## Platinum-doped crystals: change in volume per atom and distance to the site's neighbours

The change in volume per atom and distance to the site's neighbours given here for 14 platinum-doped crystals are computed values. They come from PBEsol calculations carried out with VASP.

| crystal | crystal structure | defect | change in volume (%) | mean distance to neighbours (Å) |
|---|---|---|---|---|
| AuPd | R-3m | Pt-doped, +1% biaxial strain in the (0001) plane, cell of 32 atoms | 0.045 | 2.8211 |
| Ir | fcc | Pt-doped, cell of 27 atoms | 0.253 | 2.7326 |
| RuSn2 | I4/mcm | Pt-doped, cell of 24 atoms | 0.658 | 2.8290 |
| Al6CoCu2Ag | P3m1 | Pt-doped, cell of 30 atoms | 0.974 | 2.6689 |
| VCr | CsCl type | Pt-doped, cell of 32 atoms | 1.055 | 2.5630 |
| LaNi2Ge2 | I4/mmm | Pt-doped, cell of 25 atoms | 1.307 | 2.5016 |
| CoNiPdSi6 | P3m1 | Pt-doped, cell of 36 atoms | 1.760 | 2.4694 |
| YNiC2 | Amm2 | Pt-doped, cell of 32 atoms | 1.845 | 2.0563 |
| Ti2Ni | antifluorite | Pt-doped, cell of 24 atoms | 1.925 | 2.5999 |
| Mg3Ni20B6 | Fm-3m | Pt-doped, cell of 29 atoms | 2.032 | 2.1601 |
| NbCo6Mo | P-6m2 | Pt-doped, cell of 24 atoms | 2.274 | 2.5747 |
| MgCr2O4 | I4_1/amd | Pt-doped, cell of 28 atoms | 2.328 | 2.1143 |
| CoP3 | Im-3 | Pt-doped, cell of 32 atoms | 2.382 | 2.3412 |
| Ni2B | I4/mcm | Pt-doped, cell of 24 atoms | 2.966 | 2.5122 |

There is an inverse tendency between distance to the site's neighbours and change in volume per atom. Crystals with a larger distance to the site's neighbours mostly show a smaller change in volume per atom. Compare Pt-doped Ni2B with Pt-doped YNiC2. The distance to the site's neighbours is 2.5122 Å for Pt-doped Ni2B and 2.0563 Å for Pt-doped YNiC2. The change in volume per atom, however, is 2.966 % for Pt-doped Ni2B and 1.845 % for Pt-doped YNiC2, so that of Pt-doped Ni2B is larger. Pt-doped LaNi2Ge2 and Pt-doped Ni2B are almost equal in distance to the site's neighbours. They are far apart in change in volume per atom: 1.307 % against 2.966 %. Their values of distance to the site's neighbours are 2.5016 Å and 2.5122 Å.